We calculated the density, elastic constant C44, elastic constant C12 and elastic constant C13 of 8 crystals that contain manganese. The method was MACE-MPA-0, and the program was MACE. A calculated result does not mean the crystal can be made. Some of the crystals here are known only on paper.

\begin{tabular}{lrrrr}
\hline
crystal & density (g/cm³) & C44 (GPa) & C12 (GPa) & C13 (GPa) \\
\hline
TaMnB4 (R3m) & 8.774 & 191 & 145.4 & 149 \\
TaMn2B6 (P6/mmm) & 8.146 & 171 & 173.4 & 136 \\
Mn6GaInC2 (P4/mmm) & 7.397 & 85 & 95.7 & 93 \\
Mn3Ni2Pd2 (R3m) & 9.131 & 69 & 83.9 & 82 \\
Sr2HfMnO6 (P4/mmm) & 6.444 & 85 & 74.7 & 71 \\
TaMn4Al8 (I4/mmm) & 5.610 & 67 & 42.4 & 52 \\
Mn2In8CuAg (P422) & 7.723 & 20 & 46.0 & 39 \\
Mn3CdTe4 (P-3m1) & 6.331 & 14 & 37.0 & 32 \\
\hline
\end{tabular}

Of all crystals here, Mn3Ni2Pd2 has the highest density. Its value is 9.131 g/cm³. The lowest density belongs to TaMn4Al8, with 5.610 g/cm³. As a rule, the density is higher where the elastic constant C12 is higher. The rule does not always hold. Mn3Ni2Pd2 and TaMn2B6 are a counterexample. With 173.4 GPa against 83.9 GPa, TaMn2B6 has the higher elastic constant C12. But its density is lower: 8.146 g/cm³, against 9.131 g/cm³ for Mn3Ni2Pd2.